The table lists the effective electron mass and band gap of 6 crystals that contain arsenic, calculated with revPBE in GPAW 26.7.0. Crystal structures were relaxed beforehand with PBEsol. Mean atomic mass: computed from the formula, independent of the calculations.

| crystal | structure | electron mass (mₑ) | mean atomic mass (u) | band gap (eV) |
|---|---|---|---|---|
| NbAsO4 | Pna2_1 | 3.13 | 38.6 | 2.64 |
| B6Sb2AsP3 | Pm | 0.30 | 39.7 | 0.57 |
| Ga6SbAsP4 | Pm | 0.09 | 61.6 | 0.61 |
| Ga5As3P2 | Cm | 0.07 | 63.5 | 1.13 |
| AlGa2As3 | Imm2 | 0.07 | 65.2 | 1.07 |
| Ga3As2P | Imm2 | 0.07 | 65.0 | 1.06 |

The data show no systematic dependence of effective electron mass on band gap.